## Crystals with the Heusler structure: lattice parameter a, maximum zone-centre phonon frequency without LO shift and minimum optical phonon frequency

Each row is one of 10 crystals with the Heusler structure. The columns give lattice parameter a, maximum zone-centre phonon frequency without LO shift and minimum optical phonon frequency. Every value was calculated with PET-OMat-S, using UPET.

<table>
<tr><th>crystal</th><th>a (Å)</th><th>max. phonon at Γ, no LO shift (cm⁻¹)</th><th>min. optical phonon at Γ (cm⁻¹)</th></tr>
<tr><td>Ba2AgSb</td><td>8.39</td><td>86.39</td><td>55.20</td></tr>
<tr><td>CsNa2As</td><td>7.80</td><td>132.73</td><td>56.56</td></tr>
<tr><td>Zr2HfGa</td><td>6.90</td><td>165.20</td><td>106.33</td></tr>
<tr><td>LaInCu2</td><td>6.87</td><td>144.76</td><td>74.14</td></tr>
<tr><td>CaCdPt2</td><td>6.77</td><td>222.41</td><td>61.08</td></tr>
<tr><td>Li2MgTl</td><td>6.75</td><td>308.32</td><td>128.22</td></tr>
<tr><td>MnPt2Sb</td><td>6.51</td><td>154.35</td><td>48.56</td></tr>
<tr><td>ScGaPt2</td><td>6.41</td><td>229.75</td><td>48.64</td></tr>
<tr><td>AlOs2W</td><td>6.17</td><td>291.40</td><td>140.21</td></tr>
<tr><td>VCo2Si</td><td>5.67</td><td>305.48</td><td>193.02</td></tr>
</table>

Sorting by lattice parameter a roughly reverses the order by maximum zone-centre phonon frequency without LO shift. The crystals with a larger lattice parameter a mostly show a lower maximum zone-centre phonon frequency without LO shift. CaCdPt2 goes against this trend. Its lattice parameter a is larger than that of MnPt2Sb, 6.77 Å against 6.51 Å. Yet its maximum zone-centre phonon frequency without LO shift is higher, 222.41 cm⁻¹ against 154.35 cm⁻¹.

One more case is Li2MgTl against ScGaPt2. For lattice parameter a, Li2MgTl has 6.75 Å and ScGaPt2 has 6.41 Å. For maximum zone-centre phonon frequency without LO shift, Li2MgTl has 308.32 cm⁻¹ and ScGaPt2 has 229.75 cm⁻¹. Li2MgTl thus combines the larger lattice parameter a with the higher maximum zone-centre phonon frequency without LO shift. At the top of the lattice parameter a range is Ba2AgSb, with 8.39 Å. At the bottom is VCo2Si, with 5.67 Å.